Below are the calculated distance to the site's neighbours and change in volume per atom of 12 point defects in crystals that contain oxygen. All values come from r2SCAN+rVV10 calculations in the unnamed code.

```
crystal  crystal structure                      defect  mean distance to neighbours (Å)  change in volume (%)
Ba2ZrO4             I4/mmm  As-doped, cell of 35 atoms                            2.569                  5.63
SrTiO3    cubic perovskite  Si-doped, cell of 40 atoms                            2.269                  4.84
TaWO4              P-42_1m   F-doped, cell of 24 atoms                            2.220                  0.99
CoPtO2                R-3m                      25% Ag                            2.092                  1.64
Ti2O             CdI2 type                     11.1% N                            2.092                  0.18
BiFeO3                 R3c  Pt-doped, cell of 40 atoms                            2.049                  0.75
CaAl2O4             P2_1/m  Ti-doped, cell of 56 atoms                            1.993                  1.26
MoO3                  Pnma                      25% Ag                            1.979                  3.72
Bi2SeO2             I4/mmm  Ga-doped, cell of 25 atoms                            1.896                 -0.95
CuSiO3                Pmma  Fe-doped, cell of 30 atoms                            1.863                 -0.41
SiO2                 I-42d                    6.25% Fe                            1.770                  0.24
Re3WO12               Pmm2                     4.17% N                            1.678                  0.18
```

In general, the change in volume per atom is larger where the distance to the site's neighbours is larger. Ti2O with 11.1% N does not follow this tendency: its distance to the site's neighbours is larger than that of MoO3 with 25% Ag (2.092 Å compared with 1.979 Å), yet its change in volume per atom is smaller (0.18 % compared with 3.72 %). The same holds for Ga-doped Bi2SeO2 relative to Re3WO12 with 4.17% N: the distance to the site's neighbours is larger for Ga-doped Bi2SeO2 (1.896 Å vs. 1.678 Å), whereas the change in volume per atom is smaller (-0.95 % vs. 0.18 %). As-doped Ba2ZrO4 shows the largest distance to the site's neighbours in the table, 2.569 Å, while Re3WO12 with 4.17% N shows the smallest, 1.678 Å.